**Results for crystals of space group Imm2 that contain germanium, density and lattice parameter a**

Below are density and lattice parameter a for 6 crystals of space group Imm2 that contain germanium. Every value comes from CHGNet 0.3.0 calculations done in the chgnet package.

| crystal | density (g/cm³) | a (Å) |
|---|---|---|
| Ge9Sn | 5.12 | 4.13 |
| Sc2GeTe2Se2 | 5.09 | 5.63 |
| SiGe2 | 4.22 | 4.00 |
| SiGeC14 | 4.09 | 5.26 |
| SiGe | 3.61 | 3.98 |
| Si5Ge | 2.81 | 3.89 |

At the top of the range sits Ge9Sn, with a density of 5.12 g/cm³. Si5Ge is at the bottom with 2.81 g/cm³. As a rule, though with exceptions, the density is higher in crystals whose lattice parameter a is larger. Compared with Ge9Sn, Sc2GeTe2Se2 has a larger lattice parameter a, 5.63 Å against 4.13 Å, and nevertheless a lower density, 5.09 g/cm³ against 5.12 g/cm³.